Table of mean nearest-neighbour distance and surface energy for films that contain silicon

The table lists mean nearest-neighbour distance and surface energy for 14 films that contain silicon, calculated at the SevenNet-l3i5 level with SevenNet.

| crystal | crystal structure | film | mean nearest-neighbour distance (Å) | surface energy (J/m²) |
|---|---|---|---|---|
| HfCo2Si2(100) | I4/mmm | 7.4 Å | 2.323 | 2.145 |
| HfTiSi4(110) | F222 | 8.5 Å | 2.524 | 2.021 |
| HfVSi4(010) | Amm2 | 7.1 Å | 2.483 | 1.976 |
| TiSi2(001) | Cmcm | 5.4 Å | 2.575 | 1.779 |
| Co2SiGe(001) | P2_1 | 17.9 Å | 2.313 | 1.587 |
| CoSi2(111) | fluorite | 6.1 Å | 2.309 | 1.511 |
| IrSi(001) | Pnma | 9.4 Å | 2.387 | 1.446 |
| CoNiIrSi6(100) | I4mm | 3.9 Å | 2.287 | 1.371 |
| LaFeSi(100) | P4/nmm | 6.1 Å | 2.444 | 1.038 |
| NiSi2(111) | fluorite | 9.3 Å | 2.328 | 0.979 |
| Si2GeC(11-20) | R3m | 5.1 Å | 2.011 | 0.774 |
| LaNbSi2O8(100) | I-4m2 | 3.5 Å | 1.738 | 0.662 |
| SrAl2Si2(10-11) | P-3m1 | 13.0 Å | 2.636 | 0.601 |
| Ag2SiSe3(100) | Cmc2_1 | 18.0 Å | 2.397 | 0.059 |

The mean nearest-neighbour distance of SrAl2Si2(10-11), 2.636 Å, is the largest mean nearest-neighbour distance listed, while that of LaNbSi2O8(100), 1.738 Å, is the smallest mean nearest-neighbour distance. No clear link between mean nearest-neighbour distance and surface energy appears among these crystals. A close mean nearest-neighbour distance, 2.323 Å against 2.328 Å, does not give HfCo2Si2(100) and NiSi2(111) a close surface energy, which is 2.145 J/m² against 0.979 J/m².